## Films that contain sulfur: surface energy and band gap

GPAW calculations with PBEsol gave the surface energy and band gap of the 10 films that contain sulfur set out in the table.

| crystal | crystal structure | film | surface energy (J/m²) | band gap (eV) |
|---|---|---|---|---|
| ZrS2(100) | Pca2_1 | 6.4 Å | 1.06 | 1.1 |
| CdS(10-10) | NiAs type | 9.9 Å | 0.55 | 0.7 |
| Rb2S3(100) | Cmc2_1 | 7.4 Å | 0.22 | 1.7 |
| Pb2SeS(11-20) | R-3m | 10.6 Å | 0.52 | 0.0 |
| Zn3SeS2(010) | Imm2 | 17.3 Å | 0.54 | 1.9 |
| Pt3Se4S2(010) | C2/m | 11.1 Å | 1.24 | 0.0 |
| CdPbSeS(11-20) | R3m | 4.1 Å | 0.25 | 1.8 |
| MgZnS2(11-20) | R3m | 7.8 Å | 0.55 | 2.8 |
| Pb3SeS2(001) | Immm | 19.0 Å | 0.50 | 0.0 |
| ZnCd2SeS2(010) | Imm2 | 12.1 Å | 0.44 | 1.4 |

As far as this table goes, knowing the surface energy of a crystal tells one little about its band gap. The surface energy is highest for Pt3Se4S2(010) (1.24 J/m²) and lowest for Rb2S3(100) (0.22 J/m²).